**Calculated density and volume per atom for crystals that contain oxygen**

For 12 crystals that contain oxygen I calculated the density and volume per atom with PET-OMAD-S+D3(BJ), using UPET. The results are in the table. The mean atomic mass needs no calculation beyond the formula itself.

```
crystal             density (g/cm³)  volume per atom (Å³)  mean atomic mass (u)
TiO2 (Pbca)                    4.22                 10.46                 26.62
Ba2ZrTiO6 (P4/mmm)             6.34                 13.36                 50.97
K2CO3 (P6_3/mmc)               2.46                 15.53                 23.03
CaTiO3 (R-3)                   3.88                 11.64                 27.19
TiO2 (P4_2/nmc)                4.70                  9.40                 26.62
V2O5 (P2_1/m)                  3.94                 10.94                 25.98
ZnGeO3 (R-3)                   6.34                  9.75                 37.20
GeSn3O8 (P312)                 3.61                 21.35                 46.40
MgZnO2 (R-3m)                  5.42                  9.33                 30.42
La2MgTiO6 (P2_1/c)             6.11                 12.12                 44.60
SrHfTiPbO6 (Pmmm)              8.12                 12.62                 61.72
Ba2CaWO6 (I4/m)                6.91                 14.30                 59.46
```

I get the highest density for SrHfTiPbO6, at 8.12 g/cm³, and the lowest density for K2CO3, at 2.46 g/cm³. On the whole, the mean atomic mass is higher where the density is higher.

An exception is TiO2 (P4_2/nmc): its density is higher than that of GeSn3O8 (4.70 g/cm³ against 3.61 g/cm³), yet its mean atomic mass is lower (26.62 u against 46.40 u). Density is mean atomic mass divided by volume per atom. For GeSn3O8 the mean atomic mass is higher than for TiO2 (P4_2/nmc), but the volume per atom is larger still, 21.35 Å³ against 9.40 Å³. This outweighs the mass, so GeSn3O8 comes out less dense.